Below, net spin moment per atom and Fermi velocity for 8 crystals that contain nickel. All of it was calculated in VASP at the TPSS level.

```
crystal    structure  net moment per atom (μB)  mean Fermi velocity (×10⁵ m/s)
NiPt2       fluorite                      0.61                             2.4
MnNi3     Cu3Au type                      1.23                             2.7
NiAu            R-3m                      0.22                             3.0
FeNi3     Cu3Au type                      1.20                             3.1
NbCoNiIr        Pmmm                      0.18                             3.3
MnGaNi2      Heusler                      1.02                             4.2
MnAlNi2      Heusler                      1.04                             4.3
MnGaNi2       I4/mmm                      1.03                             5.0
```

The net spin moment per atom spans from NbCoNiIr, at 0.18 μB, to MnNi3, at 1.23 μB. There is no clear pattern between net spin moment per atom and Fermi velocity across these crystals. The mean net spin moment per atom is 1.08 μB for the 4 crystals that contain manganese and 0.55 μB for all the others.